Listed below are 9 point defects in crystals that contain silicon together with their maximum gap near the Fermi level and maximum atomic spin moment. These values were obtained from calculations with r2SCAN performed in GPAW.

```
crystal     crystal structure                      defect  max. gap near the Fermi level (eV)  max. spin moment of an atom (μB)
TiSiC2                   P3m1                     6.25% B                                 0.5                             0.266
Si                    diamond  Re-doped, cell of 32 atoms                                 0.6                             0.663
HfTi2Si3C6               P31m                     5.56% B                                 0.7                             0.220
HfSiC2                   P3m1   N-doped, cell of 32 atoms                                 1.0                             0.071
SiGe2Sn3N8                 Pm                     16.7% V                                 1.1                             0.937
Si3Sn3N8                   Pm  Al-doped, cell of 28 atoms                                 1.7                             0.097
Hf3Si3N8                   C2  In-doped, cell of 28 atoms                                 2.4                             0.098
AlAgSiO4                  I-4   B-doped, cell of 35 atoms                                 2.6                             0.136
SiGe3O8                    C2  In-doped, cell of 24 atoms                                 3.8                             0.352
```

The maximum atomic spin moment ranged from 0.071 μB for N-doped HfSiC2 to 0.937 μB for SiGe2Sn3N8 with 16.7% V. Within this set of crystals, the maximum atomic spin moment and the maximum gap near the Fermi level showed no clear connection. Among the crystals in the table, 3 contain hafnium. Their mean maximum atomic spin moment was 0.130 μB, while that of the others was 0.409 μB.